For 10 crystals of two elements, the density and volume per atom were calculated with PBE in the unnamed code. The results are given in the following table. The mean atomic mass is not a calculated result. It follows directly from the chemical formula.

```
crystal,density (g/cm³),volume per atom (Å³),mean atomic mass (u)
TaF (WC type),11.9,14.0,100
HfB3 (P6/mmm),5.5,16.0,53
AgO (zinc blende),6.4,16.0,62
SiP5 (P-4m2),2.5,20.4,30
Tl2Ru (I4/mmm),12.8,22.1,170
InAs (Pmma),6.5,24.2,95
YSc2 (P6/mmm),3.6,27.1,60
BaS (WC type),4.3,32.8,85
SbSe (P6_3/mmc),5.1,33.0,100
Yb2I (P6/mmm),6.6,39.8,158
```

A tendency is apparent: where the density is higher, the mean atomic mass is usually higher as well. One exception is HfB3, compared with BaS. Although the density of HfB3 is higher (5.5 g/cm³ against 4.3 g/cm³), its mean atomic mass (53 u) is lower than that of BaS (85 u). The atoms of BaS take up more room than those of HfB3, at 32.8 Å³ per atom compared with 16.0 Å³. This is why BaS is the less dense of the two even though its atoms are heavier. Of the crystals in the table, Tl2Ru has the highest density, at 12.8 g/cm³, and SiP5 has the lowest, at 2.5 g/cm³.